## Exercise on crystals of space group Amm2: mean nearest-neighbour distance and density

Using SIESTA at the RPBE level, we computed the mean nearest-neighbour distance and density of 9 crystals of space group Amm2. The table collects these results. Mind that the mean atomic mass was not calculated in the same sense as the other columns: it is fixed by the chemical formula.

| crystal | mean nearest-neighbour distance (Å) | density (g/cm³) | mean atomic mass (u) |
|---|---|---|---|
| In7Au4Bi | 2.9229 | 9.38 | 150.05 |
| La2CdPb | 3.2841 | 7.16 | 149.36 |
| W2SiGe3 | 2.6954 | 11.01 | 102.28 |
| Ga4SbP3 | 2.4600 | 4.24 | 61.70 |
| HfTi3N2 | 2.1258 | 7.17 | 58.35 |
| V2SiGe3 | 2.6547 | 6.49 | 57.98 |
| KScHf2O6 | 2.1063 | 6.18 | 53.70 |
| ZrTi7N4 | 2.0969 | 5.05 | 40.19 |
| Al11In | 2.8300 | 3.25 | 34.30 |

Crystals with a higher density mostly have a higher mean atomic mass as well, although this is a tendency rather than a strict rule. Compare V2SiGe3 with Ga4SbP3. Although V2SiGe3 has the higher density of the two (6.49 g/cm³ against 4.24 g/cm³), its mean atomic mass of 57.98 u is lower than the 61.70 u of Ga4SbP3. Compared with V2SiGe3, the crystal Ga4SbP3 has heavier atoms but is still less dense. Its atoms take up more room, 24.16 Å³ against 14.83 Å³ per atom. With density equal to mean atomic mass divided by volume per atom, the larger volume explains the difference completely.